**Films that contain silicon compared by mean nearest-neighbour distance and surface energy**

Listed are 9 films that contain silicon together with their mean nearest-neighbour distance and surface energy. The values were calculated in UPET 0.3.1 with PET-MAD-S 1.6.

```
crystal         crystal structure    film  mean nearest-neighbour distance (Å)  surface energy (J/m²)
SiO2(100)                P4_12_12  10.2 Å                                 1.58                  2.191
SnSiO4(010)                  Cmmm   6.5 Å                                 1.84                  1.167
Ti2MoSi6(001)                C222  19.4 Å                                 2.54                  1.934
TiSi(100)                    Pnma   6.5 Å                                 2.44                  2.682
W2Si3Ge(010)                 Amm2   4.6 Å                                 2.53                  2.086
W3Si5Ge(010)                 Imm2  19.5 Å                                 2.57                  2.922
Zr2Si(101)                 I4/mcm   8.2 Å                                 2.74                  2.043
TiSiC2(11-20)                P3m1   9.7 Å                                 1.89                  2.123
VW2Si4Ge2(010)               Fmmm  15.9 Å                                 2.56                  1.825
```

The largest mean nearest-neighbour distance in the table belongs to Zr2Si(101) (2.74 Å), the smallest to SiO2(100) (1.58 Å). Comparing the mean nearest-neighbour distance with the surface energy across the table reveals no evident trend. Ti2MoSi6(001) and W3Si5Ge(010) have nearly the same mean nearest-neighbour distance, 2.54 Å and 2.57 Å, yet differ clearly in surface energy, with 1.934 J/m² against 2.922 J/m².